This page gathers density, elastic constant C44, longitudinal speed of sound and shear modulus for 10 crystals that contain oxygen. None of these numbers are measured. They come from PBEsol+D3(BJ) calculations run in SIESTA 5.4.2.

| crystal | structure | density (g/cm³) | C44 (GPa) | longitudinal speed of sound (km/s) | shear modulus (GPa) |
|---|---|---|---|---|---|
| Ca2MgO3 | P-3m1 | 3.54 | 99.77 | 8.465 | 91.3 |
| MgO | rock salt | 3.61 | 154.88 | 9.946 | 143.1 |
| Al2O3 | R-3c | 3.98 | 153.54 | 10.679 | 158.6 |
| SrO | rock salt | 5.22 | 57.51 | 6.049 | 66.7 |
| GeO2 | rutile | 6.06 | 133.07 | 7.029 | 65.5 |
| LuAl3O6 | R3 | 6.20 | 109.97 | 7.536 | 112.8 |
| ZnSnO3 | R32 | 6.78 | 59.27 | 6.138 | 61.7 |
| Ba2AgSbO6 | I4/m | 6.99 | 24.02 | 4.984 | 38.5 |
| CdSnO3 | R32 | 7.18 | 50.57 | 5.570 | 50.9 |
| In2O3 | R-3c | 7.19 | 58.90 | 5.792 | 60.8 |

If you compare pairs of crystals, the one with the higher elastic constant C44 mostly also has the higher longitudinal speed of sound. The tendency does not hold for GeO2 and Ca2MgO3. The elastic constant C44 of GeO2 is 133.07 GPa and that of Ca2MgO3 is 99.77 GPa, but the longitudinal speed of sound of GeO2 (7.029 km/s) is lower than that of Ca2MgO3 (8.465 km/s). The highest elastic constant C44 in the table belongs to MgO (154.88 GPa). The lowest elastic constant C44 belongs to Ba2AgSbO6 (24.02 GPa).